**Crystals that contain selenium: band gaps**

The table below gives calculated band gaps for 10 crystals that contain selenium, obtained with RPBE as implemented in Quantum ESPRESSO. Structures were taken as relaxed with PBEsol prior to the calculations reported here. Mean atomic mass depends only on the formula, so it is listed as given rather than computed.

```
crystal,structure,band gap (eV),mean atomic mass (u)
HfZnCu2Se4,I-4,1.12,86
Zn4TeSe3,Amm2,0.97,78
ZnCdTeSe,P3m1,0.93,96
CdSe,zinc blende,0.76,96
PbSe,rock salt,0.35,143
FePdAs2Se2,P2_1,0.29,78
TiSe,Pnma,0.00,63
NaVSe2,R-3m,0.00,58
ZrTiSe4,Cmmm,0.00,76
Ti2FeSe2S2,C2/m,0.00,53
```

The mean band gap is 1.01 eV for the 3 crystals that contain zinc and 0.20 eV for those that do not. As a rule, though not without exception, a larger band gap is accompanied by a higher mean atomic mass in this set. The trend does not hold for HfZnCu2Se4 and PbSe. Although HfZnCu2Se4 has the larger band gap of the two (1.12 eV versus 0.35 eV), its mean atomic mass of 86 u is lower than that of PbSe (143 u). Zn4TeSe3 and CdSe also run against the trend. At 0.97 eV, the band gap of Zn4TeSe3 is larger than that of CdSe, which is 0.76 eV. Even so, Zn4TeSe3 has the lower mean atomic mass: 78 u, compared with 96 u for CdSe.